## Calculated mean nearest-neighbour distance and minimum direct gap of crystals of space group C2/m that contain sulfur

The following table gives calculated values of mean nearest-neighbour distance and minimum direct gap for 10 crystals of space group C2/m that contain sulfur. All values were obtained with PBE+D3(BJ) in GPAW.

\begin{tabular}{lrr}
\hline
crystal & mean nearest-neighbour distance (Å) & minimum direct gap (eV) \\
\hline
PtSnSe2S2 & 2.4855 & 0.92 \\
ZrSn2S6 & 2.5623 & 0.80 \\
Zr2HfS6 & 2.5458 & 0.88 \\
Zn3Bi2S2Cl8 & 2.5503 & 2.79 \\
Cd3Bi2S2Cl8 & 2.6117 & 2.79 \\
Hg3Bi2S2Cl8 & 2.6044 & 3.03 \\
TiSn2S6 & 2.5005 & 0.54 \\
Sb2As2Te3S3 & 2.6529 & 0.16 \\
Mo2Se3S & 2.4627 & 1.22 \\
Sn2SeS3 & 2.6035 & 1.02 \\
\hline
\end{tabular}

In these data, knowledge of the minimum direct gap gives little indication of the mean nearest-neighbour distance. A mean minimum direct gap of 2.87 eV is found for the 3 crystals that contain chlorine, as against 0.79 eV for the rest of the table. Within this set, the largest minimum direct gap belongs to Hg3Bi2S2Cl8 (3.03 eV), while the smallest minimum direct gap is found for Sb2As2Te3S3 (0.16 eV).

A calculation of this type says nothing about whether a given crystal can be made, and some of those listed here exist only on paper.